### Mean nearest-neighbour distance, band gap and density of crystals that contain vanadium

We calculate the mean nearest-neighbour distance, band gap and density of 12 crystals that contain vanadium with SCAN+rVV10, using VASP 6.6.1, and collect the results below. The mean atomic mass does not come from the calculations. It follows directly from the formula.

<table>
<tr><th>crystal</th><th>mean nearest-neighbour distance (Å)</th><th>mean atomic mass (u)</th><th>band gap (eV)</th><th>density (g/cm³)</th></tr>
<tr><td>VTe2 (CdI2 type)</td><td>2.70</td><td>102.0</td><td>0.00</td><td>6.64</td></tr>
<tr><td>Zr2V2C3N (R-3m)</td><td>2.19</td><td>41.8</td><td>0.00</td><td>6.45</td></tr>
<tr><td>BiVO4 (I4_1/amd)</td><td>1.83</td><td>54.0</td><td>2.80</td><td>6.30</td></tr>
<tr><td>NbV5C3 (P31m)</td><td>2.02</td><td>42.6</td><td>0.00</td><td>6.30</td></tr>
<tr><td>V4C3 (Cmmm)</td><td>2.01</td><td>34.3</td><td>0.00</td><td>5.81</td></tr>
<tr><td>VSi2 (P6_422)</td><td>2.47</td><td>35.7</td><td>0.00</td><td>4.76</td></tr>
<tr><td>VO2 (P4_2/mnm)</td><td>1.91</td><td>27.6</td><td>0.00</td><td>4.74</td></tr>
<tr><td>LaVO4 (I4_1/amd)</td><td>1.84</td><td>42.3</td><td>3.40</td><td>4.68</td></tr>
<tr><td>HfVF6 (Fm-3m)</td><td>1.99</td><td>42.9</td><td>2.21</td><td>4.36</td></tr>
<tr><td>YVO4 (I4_1/amd)</td><td>1.81</td><td>34.0</td><td>3.30</td><td>4.27</td></tr>
<tr><td>V2O5 (P2_1/m)</td><td>1.70</td><td>26.0</td><td>1.73</td><td>3.91</td></tr>
<tr><td>ScVO4 (I4_1/amd)</td><td>1.77</td><td>26.6</td><td>2.99</td><td>3.79</td></tr>
</table>

A larger mean nearest-neighbour distance usually goes with a higher density in this set. The trend fails for HfVF6 against BiVO4: HfVF6 leads in mean nearest-neighbour distance (1.99 Å against 1.83 Å), but its density is lower (4.36 g/cm³ against 6.30 g/cm³). VSi2 also breaks the pattern. It has the larger mean nearest-neighbour distance (2.47 Å against 2.02 Å for NbV5C3), yet its density is lower (4.76 g/cm³ against 6.30 g/cm³). At 2.70 Å, the mean nearest-neighbour distance of VTe2 is the largest in the set. V2O5 has the smallest, 1.70 Å. BiVO4 and LaVO4 agree closely in mean nearest-neighbour distance at 1.83 Å and 1.84 Å, but their densities of 6.30 g/cm³ and 4.68 g/cm³ are clearly apart.